Ionisation energy and mean nearest-neighbour distance for a set of films with (111) faces

Calculations with PBEsol in GPAW were performed for 8 films with (111) faces, and the resulting ionisation energy and mean nearest-neighbour distance are collected in the table below.

| crystal | crystal structure | film | ionisation energy (eV) | mean nearest-neighbour distance (Å) |
|---|---|---|---|---|
| CaF2(111) | fluorite | 15.7 Å | 8.1 | 2.34 |
| Ge3Br(111) | – | 10 Å, H-capped, Br at the surface | 5.4 | 2.39 |
| SrF2(111) | fluorite | 13.3 Å | 7.8 | 2.48 |
| Rb2TiCl6(111) | Fm-3m | 11.4 Å | 6.7 | 2.58 |
| Cs2GeCl6(111) | Fm-3m | 11.8 Å | 6.5 | 2.59 |
| Mg4Be2Ge3(111) | – | 11 Å, Be at the surface | 4.9 | 2.68 |
| CaMg3Si2(111) | – | 15 Å, Ca at the surface | 1.9 | 2.76 |
| Mg2Sn(111) | antifluorite | 15.6 Å | 3.4 | 2.88 |

CaF2(111) is found to have the highest ionisation energy in the table (8.1 eV), while CaMg3Si2(111) has the lowest (1.9 eV). Crystals with a larger mean nearest-neighbour distance mostly have a lower ionisation energy.

Rb2TiCl6(111) and Ge3Br(111) run against this tendency. Although Rb2TiCl6(111) has the larger mean nearest-neighbour distance (2.58 Å, compared with 2.39 Å for Ge3Br(111)), its ionisation energy of 6.7 eV is higher than the 5.4 eV of Ge3Br(111). Averaged over the 3 crystals that contain magnesium, the ionisation energy is 3.4 eV, and averaged over the others, 6.9 eV.